**A table of crystals of space group P4mm with their degree of spin polarisation near the Fermi level, net spin moment per atom and mean nearest-neighbour distance**

For 9 crystals of space group P4mm, the degree of spin polarisation near the Fermi level, net spin moment per atom and mean nearest-neighbour distance given below were calculated with PBE using VASP 6.6.1.

\begin{tabular}{lrrr}
\hline
crystal & degree of spin polarisation (\%) & net moment per atom (μB) & mean nearest-neighbour distance (Å) \\
\hline
Ti3CoRuMo & 7 & 0.05 & 2.650 \\
Mn2Fe3CoNi4 & 21 & 1.28 & 2.477 \\
Mn2Ni3Pd3N2 & 42 & 1.01 & 2.103 \\
CeTi2Ga2Sb & 45 & 0.15 & 2.790 \\
SrCaFe2Bi4 & 45 & 0.69 & 3.023 \\
ZrMnInAu & 46 & 0.72 & 2.886 \\
Co3PtSi4 & 49 & 0.14 & 2.334 \\
FeCo3Ni3Pt & 66 & 1.27 & 2.513 \\
MnFePdPt & 75 & 1.95 & 2.661 \\
\hline
\end{tabular}

The largest mean nearest-neighbour distance belongs to SrCaFe2Bi4, at 3.023 Å. The smallest belongs to Mn2Ni3Pd3N2, at 2.103 Å. No clear link between mean nearest-neighbour distance and degree of spin polarisation near the Fermi level can be seen in these values. Although the mean nearest-neighbour distance of Mn2Fe3CoNi4 (2.477 Å) is close to that of FeCo3Ni3Pt (2.513 Å), their degrees of spin polarisation near the Fermi level differ clearly: 21 % against 66 %.

Calculations of this kind do not show whether all of these crystals can be made. Some of them exist only on paper.